Using the unnamed code at the rVV10 level, we computed the elastic constant C11, elastic constant C13, bulk modulus and minimum direct gap of 6 crystals of three elements. The table collects these results.

| crystal | structure | C11 (GPa) | C13 (GPa) | bulk modulus (GPa) | minimum direct gap (eV) |
|---|---|---|---|---|---|
| W2MoO6 | P3m1 | 491 | 15.32 | 109.77 | 1.1 |
| PtSO | P3m1 | 247 | 40.33 | 79.88 | 1.1 |
| GaAlP2 | P-4m2 | 153 | 55.86 | 78.54 | 1.7 |
| Sc2TeSe2 | R3m | 88 | 15.17 | 35.55 | 1.1 |
| AlGeTe3 | P-31m | 83 | 10.94 | 29.08 | 0.8 |
| TeCO | R3m | 13 | 2.83 | 9.03 | 2.7 |

If you rank the crystals by bulk modulus and then by elastic constant C11, you get the same list twice. Split the table into the 3 crystals that contain tellurium and the rest. The mean bulk modulus is 24.55 GPa in the first group and 89.40 GPa in the second.